### Results for sheets that contain selenium: band gap and effective hole mass

We computed band gap and effective hole mass with LDA in VASP for 6 sheets that contain selenium, and the table gives the results. The crystal structures had been relaxed beforehand, using r2SCAN+D3(BJ).

| crystal | form | band gap (eV) | hole mass (mₑ) |
|---|---|---|---|
| WSeS | single layer | 1.70 | 0.456 |
| AgBiP2Se6 | 2 layers | 1.30 | 1.014 |
| WMoSeS3 | 2 layers | 1.06 | 1.199 |
| Sn2SeS3 | single layer | 0.86 | 0.382 |
| Sn3Se5S | 4 layers | 0.61 | 0.368 |
| Ga2TeSe | 3 layers | 0.52 | 1.648 |

At one end of the band gap range we find WSeS with 1.70 eV, and at the other end Ga2TeSe with 0.52 eV. Knowing the effective hole mass of a crystal here tells you little about its band gap.